## Bulk modulus and mean nearest-neighbour distance in crystals of space group Pmm2

For 9 crystals of space group Pmm2, bulk modulus and mean nearest-neighbour distance were calculated with PET-OMat-S, using UPET 0.3.1. The table gives the results.

| crystal | bulk modulus (GPa) | mean nearest-neighbour distance (Å) |
|---|---|---|
| NiAg3 | 106.8 | 2.7849 |
| SiSn2Pb | 37.8 | 2.7435 |
| V3Al2Mo3 | 180.2 | 2.6096 |
| ZrHf5Ni3Pt3Ge6 | 140.0 | 2.5938 |
| InTlPt10AsP | 184.1 | 2.5731 |
| Ni6PdPt | 197.2 | 2.5198 |
| TaNbMo2P4 | 195.3 | 2.4947 |
| Mn2Fe3Pt3 | 259.9 | 2.4849 |
| FeCoNi2B4 | 269.2 | 1.9521 |

269.2 GPa for FeCoNi2B4 is the highest bulk modulus listed. The lowest is 37.8 GPa, for SiSn2Pb. Crystals with a higher bulk modulus mostly have a smaller mean nearest-neighbour distance. Against the trend, NiAg3 has a higher bulk modulus than SiSn2Pb, 106.8 GPa against 37.8 GPa, and a mean nearest-neighbour distance that is larger, 2.7849 Å against 2.7435 Å.